## Films with (11-20) faces and their calculated surface energy and work function

For 16 films with (11-20) faces the table gives surface energy and work function. The numbers were calculated with PBE, run in GPAW.

\begin{tabular}{lrrrr}
\hline
crystal & crystal structure & film & surface energy (J/m²) & work function (eV) \\
\hline
MnNiGe(11-20) & P6\_3/mmc & 6.1 Å & 1.450 & 4.674 \\
NiAuSn2(11-20) & P-3m1 & 4.2 Å & 0.701 & 4.232 \\
NiPdGe(11-20) & P3m1 & 8.1 Å & 1.117 & 4.781 \\
ZrHfN2(11-20) & P-6m2 & 6.3 Å & 2.417 & 3.785 \\
Al3CoNiAg(11-20) & P3m1 & 4.2 Å & 1.282 & 4.588 \\
TaAl(11-20) & R-3m & 8.8 Å & 1.914 & 3.769 \\
MnSb(11-20) & NiAs type & 4.1 Å & 0.684 & 4.456 \\
GeSn2C(11-20) & P3m1 & 5.9 Å & 0.309 & 4.099 \\
TaC(11-20) & WC type & 7.6 Å & 2.497 & 3.989 \\
SrGa2H2(11-20) & P-3m1 & 8.9 Å & 0.916 & 3.637 \\
AlAg(11-20) & WC type & 5.9 Å & 0.808 & 4.060 \\
SrPtAs(11-20) & P6\_3/mmc & 4.3 Å & 0.720 & 3.520 \\
Rh(11-20) & hcp & 5.5 Å & 2.408 & 4.634 \\
PtTe2(11-20) & CdI2 type & 10.1 Å & 0.653 & 4.792 \\
CaZrBi2(11-20) & R-3m & 6.5 Å & 0.754 & 3.815 \\
ZrTiN2(11-20) & P-6m2 & 9.2 Å & 2.402 & 3.585 \\
\hline
\end{tabular}

Plot work function against surface energy for this set and you get a scatter without an obvious trend. PtTe2(11-20) has the largest work function in the table, 4.792 eV, while SrPtAs(11-20) has the smallest, 3.520 eV.